Calculated substitution energy, distance to the site's neighbours and change in volume per atom of point defects in crystals that contain cobalt

For 12 point defects in crystals that contain cobalt, I calculated the substitution energy, distance to the site's neighbours and change in volume per atom with PBEsol in VASP. The results are in the table below.

```
crystal      crystal structure                      defect  substitution energy (eV)  mean distance to neighbours (Å)  change in volume (%)
NbCoSb            half-Heusler  Ga-doped, cell of 24 atoms                     -1.16                             2.51                 -1.51
Nb4Co4Sn3Pb              P-43m  As-doped, cell of 24 atoms                      0.01                             2.44                 -1.51
Co8Si7Ge                    R3  Fe-doped, cell of 32 atoms                      0.29                             2.52                  0.14
CoNiSi4                 P4/mmm  Fe-doped, cell of 24 atoms                      0.35                             2.29                  0.20
Co9S8                    Fm-3m  Ni-doped, cell of 34 atoms                      0.46                             2.34                  1.10
Co2NiS4                 spinel  Cr-doped, cell of 28 atoms                      0.59                             2.17                  1.42
La2FeCoSi2               P-4m2  Au-doped, cell of 24 atoms                      0.75                             2.49                  1.59
GaCo3SnS2                 R-3m  Pb-doped, cell of 28 atoms                      0.67                             2.73                  2.21
CoNi2Si6                 P-3m1  Zn-doped, cell of 36 atoms                      3.18                             2.44                  2.32
CoWSi4                  P4/mmm  Al-doped, cell of 24 atoms                      3.99                             2.46                  3.56
Co2NiRuSi8              P4/mmm  Au-doped, cell of 24 atoms                      1.79                             2.53                  4.30
CoRh2O4                 spinel  Sb-doped, cell of 28 atoms                      0.93                             2.13                  4.42
```

At 3.99 eV, the substitution energy of Al-doped CoWSi4 is the highest in the table. That of Ga-doped NbCoSb, at -1.16 eV, is the lowest. There is a general tendency for the change in volume per atom to be larger where the substitution energy is higher. This does not hold for Zn-doped CoNi2Si6 and Sb-doped CoRh2O4. The substitution energy of Zn-doped CoNi2Si6 is higher, at 3.18 eV against 0.93 eV, but its change in volume per atom is smaller, at 2.32 % against 4.42 %. The 6 crystals that contain silicon have a mean substitution energy of 1.73 eV, the others one of 0.25 eV.